Crystals of space group P-6m2 and their calculated mean nearest-neighbour distance, elastic constant C33 and elastic constant C44

The following table holds calculated values. It gives the mean nearest-neighbour distance, elastic constant C33 and elastic constant C44 for 8 crystals of space group P-6m2. The calculations used PET-OMat-S in UPET 0.3.1.

```json
[
  {"crystal": "YGaIn2O6", "mean nearest-neighbour distance (Å)": 2.10, "C33 (GPa)": 206, "C44 (GPa)": 55.43},
  {"crystal": "Ru4SiGe", "mean nearest-neighbour distance (Å)": 2.50, "C33 (GPa)": 318, "C44 (GPa)": 23.77},
  {"crystal": "Mn2Fe9Co", "mean nearest-neighbour distance (Å)": 2.41, "C33 (GPa)": 375, "C44 (GPa)": 108.87},
  {"crystal": "LaY2", "mean nearest-neighbour distance (Å)": 3.60, "C33 (GPa)": 59, "C44 (GPa)": 15.50},
  {"crystal": "Co2AgPd", "mean nearest-neighbour distance (Å)": 2.64, "C33 (GPa)": 236, "C44 (GPa)": 44.07},
  {"crystal": "TaAl6W", "mean nearest-neighbour distance (Å)": 2.78, "C33 (GPa)": 220, "C44 (GPa)": 36.25},
  {"crystal": "Ba3Te2Se", "mean nearest-neighbour distance (Å)": 3.47, "C33 (GPa)": 61, "C44 (GPa)": 16.70},
  {"crystal": "LiMgCo12P8", "mean nearest-neighbour distance (Å)": 2.27, "C33 (GPa)": 285, "C44 (GPa)": 95.27}
]
```

The mean nearest-neighbour distance ranges from 2.10 Å for YGaIn2O6 to 3.60 Å for LaY2. The table shows a tendency. The mean nearest-neighbour distance mostly falls as the elastic constant C44 grows. Compare Mn2Fe9Co with YGaIn2O6. The elastic constant C44 is higher for Mn2Fe9Co (108.87 GPa against 55.43 GPa). The mean nearest-neighbour distance is larger for Mn2Fe9Co (2.41 Å against 2.10 Å). This runs against the tendency.